# Table of work function, density of states near the Fermi level and surface energy for films with (11-20) faces

The following table collects the calculated work function, density of states near the Fermi level and surface energy of 6 films with (11-20) faces. The calculations were carried out in GPAW 26.7.0 at the PBE level.

| crystal | crystal structure | film | work function (eV) | DOS within 0.2 eV of the Fermi level (states/eV per atom) | surface energy (J/m²) |
|---|---|---|---|---|---|
| TaN(11-20) | WC type | 8.9 Å | 4.4 | 0.52 | 3.110 |
| TaAl(11-20) | R-3m | 7.3 Å | 3.7 | 0.70 | 1.908 |
| Re(11-20) | hcp | 8.3 Å | 4.4 | 0.79 | 3.159 |
| IrRu(11-20) | R-3m | 6.8 Å | 4.5 | 1.42 | 2.932 |
| NiPt(11-20) | R-3m | 6.8 Å | 4.8 | 1.56 | 1.971 |
| NiRu(11-20) | R-3m | 6.6 Å | 4.6 | 1.81 | 2.488 |

The density of states near the Fermi level ranges from 0.52 states/eV per atom for TaN(11-20) to 1.81 states/eV per atom for NiRu(11-20). Crystals with a larger work function tend to have a higher density of states near the Fermi level as well. An exception is TaN(11-20) compared with TaAl(11-20). Although TaN(11-20) has the larger work function, 4.4 eV against 3.7 eV, its density of states near the Fermi level of 0.52 states/eV per atom is lower than the 0.70 states/eV per atom of TaAl(11-20).